This table holds elastic constant C33 and elastic constant C13 of 15 crystals that contain cadmium, all worked out by calculation in MACE 0.3.16 with MACE-MPA-0.

| crystal | structure | C33 (GPa) | C13 (GPa) |
|---|---|---|---|
| HfCdCu2O4 | P-3m1 | 270.74 | 105.38 |
| AlGaIn2Cd2O8 | R3m | 252.44 | 105.46 |
| ZrCdN2 | R-3m | 214.47 | 103.08 |
| MgCdO2 | P4/mmm | 204.45 | 101.65 |
| ZnCdCu2O4 | P4/mmm | 186.82 | 136.28 |
| ThCdIr | P-62m | 151.88 | 101.28 |
| CdCuC2O6 | R-3 | 132.51 | 64.26 |
| TiCdTeO2 | P4/mmm | 115.66 | 18.80 |
| HoGa3Cd2Co | P-4m2 | 109.11 | 54.03 |
| Cd2SeS | R-3m | 100.24 | 46.11 |
| MgCd3S4 | P3m1 | 82.00 | 34.96 |
| Cd4Te2SeS | P3m1 | 68.97 | 24.64 |
| HgCdTe2 | P4/mmm | 68.77 | 28.85 |
| Mg2ZnCdSe4 | I-42m | 57.94 | 39.00 |
| Li6ZnCd | R-3m | 48.10 | 3.14 |

On the whole, the elastic constant C33 is higher where the elastic constant C13 is higher. Mg2ZnCdSe4 goes against this. Its elastic constant C13 is higher than that of TiCdTeO2 (39.00 GPa against 18.80 GPa), yet its elastic constant C33 is lower (57.94 GPa against 115.66 GPa). A calculated crystal is not necessarily one that can be made, and some of those here exist only on paper.